### Point defects in crystals that contain nickel: defect formation energy, outward shift of the neighbours and maximum shift of a host atom

We calculated the defect formation energy, outward shift of the neighbours and maximum shift of a host atom for 18 point defects in crystals that contain nickel using PET-OMat-S in UPET 0.3.1, and the results are gathered in the table.

| crystal | crystal structure | defect | defect formation energy (eV) | mean outward shift of neighbours (Å) | max. shift of a host atom (Å) |
|---|---|---|---|---|---|
| CoNiSi | half-Heusler | Ni-on-Co antisite, cell of 24 atoms | -0.4 | 0.02 | 0.02 |
| FeCo8Ni3 | P-31m | Ni-on-Co antisite (next to 8 Co, 1 Fe and 3 Ni), cell of 36 atoms | 0.0 | 0.00 | 0.01 |
| Fe3Co2Ni | Cmmm | Fe-on-Co antisite, cell of 24 atoms | 0.0 | 0.00 | 0.02 |
| TiAl3Ni2 | P-3m1 | Al-on-Ni antisite, cell of 24 atoms | 0.6 | 0.06 | 0.13 |
| Ni4CuAuSn2 | R-3m | Au-on-Ni antisite (next to 1 Au, 3 Cu, 6 Ni and 4 Sn), cell of 32 atoms | 0.7 | 0.04 | 0.20 |
| Al2NiRu | P4/mmm | Al-on-Ru antisite, cell of 32 atoms | 1.3 | 0.03 | 0.10 |
| Ni8Ge | I4/mmm | Ni vacancy (next to 1 Ge and 11 Ni), cell of 26 atoms | 1.4 | -0.03 | 0.07 |
| NiPdGe | P4/nmm | Pd vacancy, cell of 23 atoms | 1.4 | -0.02 | 0.11 |
| Al4CoNiRh2 | P4/mmm | Al-on-Co antisite, cell of 32 atoms | 1.4 | 0.11 | 0.12 |
| Cs2Ni3Se4 | Fmmm | Ni vacancy (site 2 of 2), cell of 35 atoms | 1.4 | 0.14 | 0.18 |
| TiNiSi2 | P4/mmm | Ti vacancy, cell of 31 atoms | 1.5 | -0.13 | 0.13 |
| VNi2 | Immm | V vacancy, cell of 26 atoms | 1.8 | -0.04 | 0.22 |
| VCoNiSi3 | R3m | V vacancy, cell of 23 atoms | 2.0 | 0.02 | 0.14 |
| NiPtSi | half-Heusler | Ni-on-Si antisite, cell of 24 atoms | 2.2 | 0.03 | 0.03 |
| Al4NiRhRu2 | R-3m | Ni vacancy, cell of 31 atoms | 2.2 | -0.05 | 0.05 |
| TiCoNiSi6 | P3m1 | Ti-on-Ni antisite, cell of 36 atoms | 2.3 | 0.13 | 0.34 |
| Al5NiW2 | P4/mmm | Al vacancy (next to 6 Al, 2 Ni and 4 W), cell of 31 atoms | 2.4 | -0.06 | 0.15 |
| TiNiSn | half-Heusler | Ti vacancy, cell of 23 atoms | 3.3 | 0.07 | 0.07 |

At 0.14 Å, the Ni vacancy in Cs2Ni3Se4 tops the table in outward shift of the neighbours, while the Ti vacancy in TiNiSi2 sits at the bottom with -0.13 Å. In this table the outward shift of the neighbours and the maximum shift of a host atom show no clear relation to each other.